Here we have calculated the ionisation energy, electron affinity and minimum direct gap for 13 films that contain zinc, using LDA as the method and VASP 6.6.1 as the program, and collected the results in a table.

```
crystal,crystal structure,film,ionisation energy (eV),electron affinity (eV),minimum direct gap (eV)
ZnHgF4(100),–,"10 Å, F at the surface",7.942,6.59,1.582
ZnGeAs2(110),–,"8 Å, As at the surface",5.087,4.80,0.837
ZnSe(110),zinc blende,11.8 Å,5.813,4.12,1.698
Zn2GeS4(101),I-42m,4.7 Å,6.488,3.75,2.839
Zn2SeS(11-20),P3m1,7.7 Å,6.106,3.76,2.349
MgZn2O3(11-20),P3m1,4.8 Å,5.918,4.00,1.923
ZnTe(11-20),wurtzite,8.5 Å,5.510,3.38,2.125
Zn4SeS3(11-20),P3m1,9.5 Å,6.087,3.76,2.330
ZnS(10-10),P6_3mc,4.3 Å,5.066,4.36,0.702
MgZn2S3(010),Cm,11.5 Å,6.162,3.62,2.547
Zn2CdHg2Te5(010),Cm,8.8 Å,5.208,4.07,1.143
Zn5Se2S3(11-20),R3m,5.7 Å,6.097,3.76,2.352
Mg3ZnO4(11-20),P3m1,4.8 Å,5.609,3.29,2.316
```

If we sort the table by ionisation energy, ZnHgF4(100) comes out on top with 7.942 eV, and ZnS(10-10) sits at the bottom with 5.066 eV. The ionisation energy and the minimum direct gap generally go up together here: where the ionisation energy is higher, the minimum direct gap is usually larger too. The comparison of ZnHgF4(100) with Zn4SeS3(11-20) goes against the trend. Although ZnHgF4(100) has the higher ionisation energy of the two, 7.942 eV rather than 6.087 eV, its minimum direct gap is smaller: 1.582 eV against 2.330 eV.